# Computed ionisation energy and electron affinity for sheets that contain selenium

Below are 14 sheets that contain selenium with their ionisation energy and electron affinity, each calculated with HSE06@PBE using GPAW 26.7.0. All calculations start from structures relaxed with LDA.

| crystal | ionisation energy (eV) | electron affinity (eV) |
|---|---|---|
| SnSeS | 6.57 | 4.98 |
| GaInSeS | 6.26 | 3.89 |
| ZrSeS | 6.14 | 4.74 |
| HfSeS | 6.08 | 4.66 |
| PtSnSe4 | 5.88 | 4.38 |
| HfSe2 | 5.80 | 4.59 |
| W2SeS3 | 5.72 | 3.21 |
| WSe2 | 5.32 | 3.05 |
| Sn2SeS | 4.26 | 3.03 |
| Sn8TeSe4S3 | 4.22 | 3.14 |
| SnSe | 4.14 | 3.17 |
| Sn4TeSe2S | 3.96 | 3.25 |
| Sn8Te3Se4S | 3.96 | 3.18 |
| Sn2TeSe | 3.86 | 3.23 |

The ionisation energy and the electron affinity tend to move in the same direction here, so crystals with a higher ionisation energy generally have a larger electron affinity. The trend does not hold for WSe2 and Sn2TeSe. With 5.32 eV against 3.86 eV, WSe2 has the higher ionisation energy, and still its electron affinity, at 3.05 eV, is smaller than that of Sn2TeSe, at 3.23 eV. In this table, SnSeS has the largest electron affinity, at 4.98 eV, and Sn2SeS the smallest, at 3.03 eV. Crystals that contain tellurium, 4 in this table, average 3.20 eV in electron affinity, while the others average 3.97 eV. The crystals HfSe2 and W2SeS3 have nearly the same ionisation energy, 5.80 eV and 5.72 eV, but clearly different values of electron affinity, 4.59 eV and 3.21 eV.